I used UPET 0.3.1 with PET-OMat-S to calculate the Debye temperature and volume per atom of 15 crystals of space group Cm, and the table lists the results.

```
crystal	elastic Debye temperature (K)	volume per atom (Å³)
Zn2HgPbTe4	120.53	34.2
Ge4TeSe2S5	173.09	22.2
Ge6SnPbTe8	180.62	30.0
CrPdPt3	295.25	15.0
Ga6SbAs5	296.88	24.8
AlGa4InAs5P	317.49	24.2
TaWMo3	366.07	16.3
Zr3Hf2TiN4	390.03	13.9
VMoH	441.13	10.6
Hf2Ta2NbCN4	446.29	11.4
Al6Co2Ni3Cu	484.48	12.1
Zr5Hf2CN6	569.64	12.1
NaLi3Ge8N12	612.34	11.7
WMo2C3	706.03	10.5
ZrCr4Mo3N8	748.55	9.5
```

ZrCr4Mo3N8 has the highest Debye temperature in the table, at 748.55 K, while Zn2HgPbTe4 has the lowest, at 120.53 K. Crystals with a larger volume per atom mostly have a lower Debye temperature. The tendency does not hold for Zr5Hf2CN6 and VMoH. The volume per atom is 12.1 Å³ for Zr5Hf2CN6 and 10.6 Å³ for VMoH, so it is larger for Zr5Hf2CN6, whereas the Debye temperature of Zr5Hf2CN6 (569.64 K) is higher than that of VMoH (441.13 K). Taking the 3 crystals that contain tellurium as a group, I obtain a mean Debye temperature of 158.08 K, against 472.85 K for all other entries.